For 6 point defects in crystals that contain tellurium, the maximum shift of a host atom, outward shift of the neighbours, density of states near the Fermi level and defect formation energy were obtained from optB88-vdW calculations in CP2K and are collected in the following table.

```
crystal     crystal structure                                                defect  max. shift of a host atom (Å)  mean outward shift of neighbours (Å)  DOS within 0.4 eV of the Fermi level (states/eV per atom)  defect formation energy (eV)
NbWTeSe3                 P3m1                           W vacancy, cell of 23 atoms                           0.32                                  0.02                                                        0.6                         2.635
Ge3Bi2Te6                 R3m            Ge vacancy (site 2 of 3), cell of 32 atoms                           0.21                                 -0.03                                                        0.2                         0.933
HfSnTe4                  Imma  Te vacancy (next to 1 Hf and 2 Sn), cell of 23 atoms                           0.45                                  0.22                                                        0.5                         0.658
Zr2HfNbTe8               C2/m                   Te-on-Zr antisite, cell of 24 atoms                           0.14                                  0.10                                                        0.4                         3.901
GeSb2Te4                 R-3m                   Te-on-Ge antisite, cell of 28 atoms                           0.14                                  0.11                                                        0.5                         0.287
TaWTeS3                  P3m1       W-on-S antisite (site 2 of 3), cell of 24 atoms                           0.29                                 -0.25                                                        0.4                         4.541
```

Crystals with a larger outward shift of the neighbours tend to have a lower defect formation energy. Contrary to this tendency, the Te-on-Zr antisite in Zr2HfNbTe8 has a larger outward shift of the neighbours than the Ge vacancy in Ge3Bi2Te6 (0.10 Å against -0.03 Å), while its defect formation energy is higher (3.901 eV against 0.933 eV). Among the crystals considered, the Te vacancy in HfSnTe4 has the largest outward shift of the neighbours, at 0.22 Å, while the smallest outward shift of the neighbours, -0.25 Å, is obtained for the W-on-S antisite in TaWTeS3. Neutral defects are assumed throughout, and the pure elements serve as the reservoir with which atoms are exchanged.